For 11 crystals that contain selenium I have put together the maximum zone-centre phonon frequency without LO shift and volume per atom below. None of these numbers are measured. They come from LDA calculations run in CP2K. Only the mean atomic mass is not a calculated value here. It is taken from the formula of each crystal.

| crystal | structure | max. phonon at Γ, no LO shift (cm⁻¹) | volume per atom (Å³) | mean atomic mass (u) |
|---|---|---|---|---|
| Ga2Se3 | R-3m | 239.15 | 20.5 | 75.3 |
| GeSnSe2S2 | Pm | 333.20 | 21.5 | 68.9 |
| Ga2SeS | R3m | 339.88 | 22.1 | 62.6 |
| TiSnSe4 | C2/m | 277.81 | 22.6 | 80.4 |
| SnSeS | C2/m | 304.52 | 23.2 | 76.6 |
| ZnCd3Se4 | P-43m | 207.36 | 26.0 | 89.8 |
| Bi4Se5S | C2/m | 196.09 | 26.8 | 126.3 |
| TeSe | P3_221 | 179.53 | 27.4 | 103.3 |
| Ga4Te3Se | Pm | 292.44 | 28.0 | 92.6 |
| Cd3TeSe2 | P3m1 | 197.22 | 29.5 | 103.8 |
| HgSnSe2 | P-4m2 | 144.40 | 32.0 | 119.3 |

On the whole, the mean atomic mass goes down as the maximum zone-centre phonon frequency without LO shift goes up: where the maximum zone-centre phonon frequency without LO shift is higher, the mean atomic mass is mostly lower. Compare Ga4Te3Se with Ga2Se3: the maximum zone-centre phonon frequency without LO shift is 292.44 cm⁻¹ for Ga4Te3Se and 239.15 cm⁻¹ for Ga2Se3, so Ga4Te3Se has the higher maximum zone-centre phonon frequency without LO shift. Even so, its mean atomic mass of 92.6 u is higher than the 75.3 u of Ga2Se3. Averaged over the 4 crystals that contain sulfur, the maximum zone-centre phonon frequency without LO shift is 293.42 cm⁻¹. For the remaining crystals the mean is 219.70 cm⁻¹. Of the crystals in the table, Ga2SeS has the highest maximum zone-centre phonon frequency without LO shift (339.88 cm⁻¹) and HgSnSe2 the lowest maximum zone-centre phonon frequency without LO shift (144.40 cm⁻¹).

Keep in mind that LDA tends to underestimate volumes a little, which makes the densities slightly too high.